For 18 films that contain tantalum, the table gives the density of states near the Fermi level and work function calculated with optB86b-vdW in VASP. All calculations start from structures relaxed with PBE.

\begin{tabular}{lrrrr}
\hline
crystal & crystal structure & film & DOS within 0.2 eV of the Fermi level (states/eV per atom) & work function (eV) \\
\hline
Ta2Au(001) & – & 10 Å, Au at the surface & 0.935 & 5.2 \\
Ta3NbWC5(100) & – & 9 Å, W at the surface & 0.416 & 5.0 \\
TaVP2(010) & Imm2 & 9.9 Å & 0.614 & 4.9 \\
Ta2AsP(100) & Imm2 & 10.1 Å & 0.452 & 4.9 \\
TaNbRu2(110) & P4/mmm & 8.7 Å & 0.970 & 4.8 \\
TaNbWGe6(001) & – & 14 Å, W at the surface & 0.532 & 4.8 \\
Ta4C5(001) & I4/m & 8.8 Å & 0.409 & 4.7 \\
TiTaSi2(11-20) & R-3m & 7.2 Å & 0.800 & 4.7 \\
TaW2Si6(001) & Fmmm & 20.7 Å & 0.386 & 4.6 \\
Ta2NbGe6(001) & – & 14 Å, Ta at the surface & 0.656 & 4.6 \\
ZrTa2C3(001) & Immm & 19.3 Å & 0.304 & 4.5 \\
Ta4NbC5(100) & – & 9 Å, Ta at the surface & 0.322 & 4.4 \\
TiTaNbGe6(001) & – & 14 Å, Ti at the surface & 0.687 & 4.3 \\
TaNbC2(11-20) & R-3m & 9.5 Å & 0.407 & 4.2 \\
HfTaNbGe6(001) & – & 14 Å, Hf at the surface & 0.518 & 4.1 \\
TaAl(11-20) & WC type & 8.8 Å & 0.756 & 4.0 \\
LiZrTa(10-10) & P6\_3/mmc & 16.5 Å & 0.960 & 3.6 \\
TiTa2(001) & – & 10 Å, Ti at the surface & 1.409 & 3.5 \\
\hline
\end{tabular}

Density of states near the Fermi level shows no clear dependence on work function here. Density of states near the Fermi level ranges from 0.304 states/eV per atom for ZrTa2C3(001) to 1.409 states/eV per atom for TiTa2(001). The 3 crystals that contain titanium have a mean density of states near the Fermi level of 0.965 states/eV per atom, the others one of 0.576 states/eV per atom.